Summary of minimum direct gaps in crystals with the rock-salt structure

Using PySCF 2.15.1 with B3PW91, we computed the minimum direct gaps of 8 crystals with the rock-salt structure. The table summarizes the results. All crystal structures used here come from an earlier relaxation with r2SCAN. The mean atomic mass column is taken from the formulas rather than computed.

\begin{tabular}{lrr}
\hline
crystal & minimum direct gap (eV) & mean atomic mass (u) \\
\hline
KCl & 6.93 & 37.27 \\
KBr & 5.95 & 59.50 \\
KI & 5.33 & 83.00 \\
BaS & 3.83 & 84.70 \\
BaSe & 3.60 & 108.15 \\
SnTe & 0.31 & 123.16 \\
BaTe & 3.14 & 132.47 \\
PbSe & 1.13 & 143.09 \\
\hline
\end{tabular}

In this set, the minimum direct gap is largest for KCl (6.93 eV) and smallest for SnTe (0.31 eV). Crystals with a higher mean atomic mass tend to have a smaller minimum direct gap.

Despite a mean atomic mass of 132.47 u, higher than the 123.16 u of SnTe, BaTe has a minimum direct gap of 3.14 eV, which is larger than the 0.31 eV of SnTe. In the series KCl 6.93 eV, KBr 5.95 eV, KI 5.33 eV, each step down the group brings a drop in minimum direct gap. Taken as a group, the 3 crystals that contain potassium have a mean minimum direct gap of 6.07 eV, while the others have one of 2.40 eV.